Table of density, volume per atom and formation energy for crystals of three elements

The table below lists the density, volume per atom and formation energy of 10 crystals of three elements, calculated with PBE in SIESTA. The mean atomic mass column is derived from the formula of each crystal, not calculated.

| crystal | density (g/cm³) | mean atomic mass (u) | volume per atom (Å³) | formation energy (eV/atom) |
|---|---|---|---|---|
| HfTaC2 (P4/nmm) | 13.437 | 95.9 | 11.847 | -0.86 |
| Ru4Si3Ge (Pm) | 8.254 | 70.1 | 14.111 | -0.41 |
| NiMoSi (half-Heusler) | 6.920 | 60.9 | 14.617 | 0.04 |
| YIn2N3 (P-3m1) | 7.230 | 60.1 | 13.802 | -0.56 |
| VSiGe (F222) | 6.028 | 50.6 | 13.926 | -0.24 |
| NaTaO3 (R-3) | 6.264 | 50.4 | 13.356 | -2.68 |
| ZrVN2 (P-6m2) | 6.767 | 42.5 | 10.440 | -1.43 |
| ZrAl8Co4 (I4/mmm) | 4.982 | 41.8 | 13.918 | -0.51 |
| Mg6As3P (R-3m) | 2.775 | 40.2 | 24.031 | -0.44 |
| ScGaN2 (P-6m2) | 4.675 | 35.7 | 12.672 | -1.12 |

The volume per atom is largest for Mg6As3P and smallest for ZrVN2, at 24.031 Å³ and 10.440 Å³ respectively. A higher formation energy mostly goes with a larger volume per atom in this table. The trend does not hold for every pair. HfTaC2 has the higher formation energy (-0.86 eV/atom against -2.68 eV/atom), yet its volume per atom is smaller than that of NaTaO3 (11.847 Å³ against 13.356 Å³). The tendency fails for VSiGe and Mg6As3P too. Although the formation energy of VSiGe, -0.24 eV/atom, is higher than that of Mg6As3P, -0.44 eV/atom, the volume per atom of VSiGe, 13.926 Å³, is smaller than that of Mg6As3P, 24.031 Å³.